**Band gap and longitudinal speed of sound results for crystals of space group Pmmn**

The table below lists the band gap and longitudinal speed of sound of 13 crystals of space group Pmmn, calculated with PBEsol in the unnamed code.

```
crystal  band gap (eV)  longitudinal speed of sound (km/s)
ZrHfO4             4.2                               5.877
Ta2O5              2.3                               6.219
Nb2O5              2.2                               7.208
NaAgCl2            2.1                               3.614
V2O5               1.8                               5.373
RbV2O5             0.3                               4.663
KV2O5              0.2                               5.065
Nb2Se5             0.0                               2.731
CuAg               0.0                               4.267
NiPtGe             0.0                               4.514
CuIr               0.0                               4.773
ZrNbC2             0.0                               8.588
YScN2              0.0                               8.409
```

Down the series V2O5 1.8 eV, Nb2O5 2.2 eV, Ta2O5 2.3 eV, only one element changed, and the band gap went up with each step. The longitudinal speed of sound and the band gap appeared unrelated for this set. Averaged over the 6 crystals that contain oxygen, the band gap was 1.8 eV. For the rest it was 0.3 eV. With PBEsol, calculated band gaps were usually underestimated compared with measurement.